Calculated volume per atom and minimum direct gap for crystals that contain aluminium

The volume per atom and minimum direct gap of 11 crystals that contain aluminium were calculated with r2SCAN, using GPAW 26.7.0, and are given in the table. Mean atomic mass is not a calculated result. It follows from the formula.

\begin{tabular}{lrrrr}
\hline
crystal & structure & volume per atom (Å³) & minimum direct gap (eV) & mean atomic mass (u) \\
\hline
Al3Ga2BAs6 & P3m1 & 21.47 & 0.3 & 57 \\
AlInSbAs & P-4m2 & 28.65 & 0.5 & 85 \\
Hf2Al3C2N3 & Imm2 & 10.36 & 0.5 & 50 \\
AlCd2AuTe4 & I-42m & 32.39 & 0.9 & 120 \\
AlIn2N3 & Cc & 13.62 & 1.1 & 50 \\
Ga3AlAs4 & I-42m & 22.91 & 1.3 & 67 \\
Zn4AlInO7 & P6\_3/mmc & 11.49 & 1.8 & 40 \\
AlIn2P3 & Imm2 & 23.83 & 1.8 & 58 \\
Al2InAs2P & Imm2 & 23.78 & 1.8 & 58 \\
AlTlO2 & Fd-3m & 16.13 & 2.8 & 66 \\
YAlIn2O6 & R3 & 12.03 & 3.1 & 44 \\
\hline
\end{tabular}

Mean atomic mass tends to be higher where volume per atom is larger. One exception: the volume per atom of AlIn2P3 is larger than that of Ga3AlAs4, 23.83 Å³ against 22.91 Å³, yet its mean atomic mass, 58 u, is lower than 67 u. The largest volume per atom belongs to AlCd2AuTe4 (32.39 Å³), the smallest volume per atom to Hf2Al3C2N3 (10.36 Å³). Crystals that contain oxygen (3 of them) average 13.22 Å³ in volume per atom. The others average 22.13 Å³.